The table below holds 9 germanium-doped crystals that contain oxygen. Its columns give the gap between filled and empty levels and substitution energy. The values come from calculations with PBEsol in GPAW.

| crystal | crystal structure | defect | gap between filled and empty levels (eV) | substitution energy (eV) |
|---|---|---|---|---|
| La2O3 | P-3m1 | Ge-doped, cell of 30 atoms | 0.000 | 7.982 |
| InAgO2 | R-3m | Ge-doped, cell of 28 atoms | 0.000 | -0.013 |
| MoPO5 | P4/n | Ge-doped, cell of 28 atoms | 0.000 | 2.218 |
| AlInO3 | R3c | Ge-doped, cell of 40 atoms | 0.000 | 1.529 |
| TaNbAl2O8 | Cm | Ge-doped, cell of 36 atoms | 0.018 | 5.274 |
| ZnAg2SiO4 | Pc | Ge-doped, cell of 32 atoms | 0.322 | 3.230 |
| ZnSnO3 | R-3 | Ge-doped, cell of 40 atoms | 1.506 | -0.122 |
| Sr4SnO6 | R-3c | Ge-doped, cell of 44 atoms | 3.022 | -0.193 |
| ZrHfSi2O8 | I-4m2 | Ge-doped, cell of 48 atoms | 4.702 | 3.638 |

The range of the substitution energy runs from -0.193 eV for Ge-doped Sr4SnO6 to 7.982 eV for Ge-doped La2O3. For these crystals, the substitution energy and the gap between filled and empty levels appear unrelated.

We treat only neutral defects. The energies assume atoms come from or go to the pure elements.